Table of net spin moment per atom and formation energy for crystals of three elements

Below are calculated net spin moment per atom and formation energy for 9 crystals of three elements. Method: PBE+U, program: VASP. The mean atomic mass is simply taken from each formula and isn't part of the calculated results.

\begin{tabular}{lrrr}
\hline
crystal & mean atomic mass (u) & net moment per atom (μB) & formation energy (eV/atom) \\
\hline
NiSO4 (Cmcm) & 25.79 & 0.000 & -1.721 \\
MnCu6O4 (P4\_2/nmc) & 45.47 & 0.455 & -0.737 \\
MgFe6O8 (Fm-3m) & 32.49 & 1.467 & -1.592 \\
Eu3ReC7 (Cmcm) & 66.02 & 1.924 & 0.361 \\
Eu2Pt2Sn (P4/mbm) & 162.56 & 2.832 & -0.777 \\
Gd5Si2B8 (P4/mbm) & 61.93 & 2.389 & -0.611 \\
ZrCo2O4 (P4\_1) & 39.01 & 0.000 & -2.373 \\
Gd2PbSe4 (I-42d) & 119.65 & 0.000 & -1.705 \\
Sr5V5O14 (P-3m1) & 38.20 & 0.208 & -2.847 \\
\hline
\end{tabular}

The formation energy runs from -2.847 eV/atom for Sr5V5O14 up to 0.361 eV/atom for Eu3ReC7. As a rule, though with exceptions, the formation energy is higher where the net spin moment per atom is larger. Eu2Pt2Sn and Eu3ReC7 go against this. Eu2Pt2Sn has the larger net spin moment per atom of the two (2.832 μB against 1.924 μB), yet its formation energy is lower: -0.777 eV/atom against 0.361 eV/atom. Sr5V5O14 and NiSO4 are another exception: Sr5V5O14 has the larger net spin moment per atom (0.208 μB against 0.000 μB), yet its formation energy is lower (-2.847 eV/atom against -1.721 eV/atom). For the 5 crystals that contain oxygen, the formation energy averages -1.854 eV/atom. The others average -0.683 eV/atom.